Crystals of space group I4mm: volume per atom and density

Using r2SCAN in GPAW, we calculated the volume per atom and density of 11 crystals of space group I4mm, and the results are listed below. The mean atomic mass is not a calculated result. It follows directly from the formula.

| crystal | mean atomic mass (u) | volume per atom (Å³) | density (g/cm³) |
|---|---|---|---|
| HfMoO5 | 50.6 | 19.05 | 4.41 |
| LaBC | 53.9 | 19.00 | 4.71 |
| Cu8SiGe3 | 62.9 | 13.44 | 7.77 |
| Ni4Pd3SiGe4 | 72.7 | 13.75 | 8.78 |
| Ca4BiAs | 74.0 | 30.35 | 4.05 |
| TiTaWC3 | 74.8 | 10.56 | 11.76 |
| Pd4SiGe3 | 84.0 | 15.37 | 9.07 |
| Cd2SnSe2S | 88.9 | 23.48 | 6.29 |
| CuAgSn | 96.7 | 17.79 | 9.03 |
| PdPt3SiGe3 | 117.2 | 15.61 | 12.47 |
| SnPb2Se2S | 120.5 | 27.99 | 7.15 |

The table spans volume per atom values from 10.56 Å³ for TiTaWC3 up to 30.35 Å³ for Ca4BiAs. In most cases, the crystals with a higher density show a smaller volume per atom.

Exceptions exist. For PdPt3SiGe3, the density is 12.47 g/cm³ and the volume per atom 15.61 Å³, for Cu8SiGe3 they are 7.77 g/cm³ and 13.44 Å³, so the density of PdPt3SiGe3 is higher while its volume per atom is larger. Why is PdPt3SiGe3 denser than Cu8SiGe3 when its volume per atom is larger? Its mean atomic mass is 117.2 u, while that of Cu8SiGe3 is 62.9 u. With density equal to mean atomic mass over volume per atom, the heavier atoms outweigh the extra volume. On average, the volume per atom is 14.54 Å³ for the 4 crystals that contain germanium, and 21.17 Å³ for the others.